### Calculated values of density of states near the Fermi level and work function: films that contain platinum

The following values of density of states near the Fermi level and work function for 9 films that contain platinum are calculated, not measured. The calculations used PBE as implemented in CP2K. These calculations start from structures that had already been relaxed with PBEsol.

```json
[
  {"crystal": "PtIr(010)", "crystal structure": "Pmmn", "film": "7.7 Å", "DOS within 0.2 eV of the Fermi level (states/eV per atom)": 1.4, "work function (eV)": 5.60},
  {"crystal": "Pt3Ge(010)", "crystal structure": "C2/m", "film": "3.9 Å", "DOS within 0.2 eV of the Fermi level (states/eV per atom)": 0.8, "work function (eV)": 5.20},
  {"crystal": "FeNi3Pt(100)", "crystal structure": "–", "film": "7 Å, Pt at the surface", "DOS within 0.2 eV of the Fermi level (states/eV per atom)": 1.1, "work function (eV)": 5.16},
  {"crystal": "Pt2Mo(010)", "crystal structure": "Immm", "film": "5.9 Å", "DOS within 0.2 eV of the Fermi level (states/eV per atom)": 1.3, "work function (eV)": 4.76},
  {"crystal": "PtTe(10-10)", "crystal structure": "NiAs type", "film": "14.6 Å", "DOS within 0.2 eV of the Fermi level (states/eV per atom)": 0.6, "work function (eV)": 4.57},
  {"crystal": "PtTe2(11-20)", "crystal structure": "CdI2 type", "film": "10.1 Å", "DOS within 0.2 eV of the Fermi level (states/eV per atom)": 0.5, "work function (eV)": 4.38},
  {"crystal": "PtGe4(101)", "crystal structure": "P4/nbm", "film": "5.7 Å", "DOS within 0.2 eV of the Fermi level (states/eV per atom)": 0.4, "work function (eV)": 4.30},
  {"crystal": "Pt2Si3(0001)", "crystal structure": "P6_3/mmc", "film": "18.0 Å", "DOS within 0.2 eV of the Fermi level (states/eV per atom)": 0.3, "work function (eV)": 4.29},
  {"crystal": "BaPtSi(001)", "crystal structure": "P2_13", "film": "6.6 Å", "DOS within 0.2 eV of the Fermi level (states/eV per atom)": 0.4, "work function (eV)": 3.10}
]
```

In terms of work function, PtIr(010) comes top with 5.60 eV and BaPtSi(001) bottom with 3.10 eV. Crystals with a larger work function generally have a higher density of states near the Fermi level as well, though not without exception. The tendency does not hold for Pt3Ge(010) and Pt2Mo(010). Although Pt3Ge(010) has a larger work function (5.20 eV, against 4.76 eV for Pt2Mo(010)), its density of states near the Fermi level of 0.8 states/eV per atom is lower than the 1.3 states/eV per atom of Pt2Mo(010).